Calculated band gap and formation energy of crystals that contain strontium

The band gap and formation energy of 19 crystals that contain strontium were computed with PBEsol. VASP 6.6.1 was used for all runs, and the table shows the results. These calculations do not show whether all of these crystals can be made. Some exist only on paper.

```json
[
  {"crystal": "Sr2Cu3O5 (Immm)", "band gap (eV)": 0.00, "formation energy (eV/atom)": -1.5315},
  {"crystal": "Ba3Sr (Fm-3m)", "band gap (eV)": 0.00, "formation energy (eV/atom)": 0.0040},
  {"crystal": "SrAl2Ag2 (I4/mmm)", "band gap (eV)": 0.00, "formation energy (eV/atom)": -0.2476},
  {"crystal": "BaSrTiNbO6 (P4/nmm)", "band gap (eV)": 0.00, "formation energy (eV/atom)": -3.1255},
  {"crystal": "BaSrZrPbO6 (P4_2/mmc)", "band gap (eV)": 1.69, "formation energy (eV/atom)": -2.5787},
  {"crystal": "Na4SrCO (P-6m2)", "band gap (eV)": 0.00, "formation energy (eV/atom)": 0.1318},
  {"crystal": "SrMgCuSb2 (P3m1)", "band gap (eV)": 0.00, "formation energy (eV/atom)": -0.4486},
  {"crystal": "SrPb3 (Cu3Au type)", "band gap (eV)": 0.00, "formation energy (eV/atom)": -0.3908},
  {"crystal": "KSr2AsBr2 (P-6m2)", "band gap (eV)": 0.57, "formation energy (eV/atom)": -1.6166},
  {"crystal": "Sr3Bi2O8 (R-3m)", "band gap (eV)": 1.16, "formation energy (eV/atom)": -1.7969},
  {"crystal": "SrRhPbO4 (I4mm)", "band gap (eV)": 0.00, "formation energy (eV/atom)": -1.5176},
  {"crystal": "Sr2Au3PdGe4 (C222)", "band gap (eV)": 0.00, "formation energy (eV/atom)": -0.5795},
  {"crystal": "SrCaScReO6 (F-43m)", "band gap (eV)": 0.00, "formation energy (eV/atom)": -2.7058},
  {"crystal": "Sr5Cr5Si6 (Cm)", "band gap (eV)": 0.00, "formation energy (eV/atom)": 0.0489},
  {"crystal": "SrCa2CO (P3m1)", "band gap (eV)": 0.00, "formation energy (eV/atom)": -0.8275},
  {"crystal": "Sr3Zr2Nb2O12 (R-3m)", "band gap (eV)": 2.20, "formation energy (eV/atom)": -3.1717},
  {"crystal": "BaSrTi2O6 (Imm2)", "band gap (eV)": 1.96, "formation energy (eV/atom)": -3.2442},
  {"crystal": "Sr2CaTe3 (P-3m1)", "band gap (eV)": 1.47, "formation energy (eV/atom)": -1.7025},
  {"crystal": "SrZr2SnO6 (Pmm2)", "band gap (eV)": 2.83, "formation energy (eV/atom)": -2.9595}
]
```

Crystals with a higher formation energy mostly have a smaller band gap. An exception to the trend: KSr2AsBr2 has a higher formation energy than BaSrTiNbO6 (-1.6166 eV/atom against -3.1255 eV/atom), but a larger band gap (0.57 eV against 0.00 eV).

Likewise, Sr2CaTe3 and SrCaScReO6 run against the tendency. For Sr2CaTe3, the formation energy is -1.7025 eV/atom and the band gap is 1.47 eV. For SrCaScReO6, the values are -2.7058 eV/atom and 0.00 eV. So Sr2CaTe3 has the higher formation energy but the larger band gap. Of the crystals in the table, 3 contain zirconium. They average -2.9033 eV/atom in formation energy. The remaining crystals average -1.2219 eV/atom. Compare BaSrTiNbO6 (formation energy -3.1255 eV/atom, band gap 0.00 eV) with Sr3Zr2Nb2O12 (formation energy -3.1717 eV/atom, band gap 2.20 eV). The formation energies nearly match, the band gaps do not.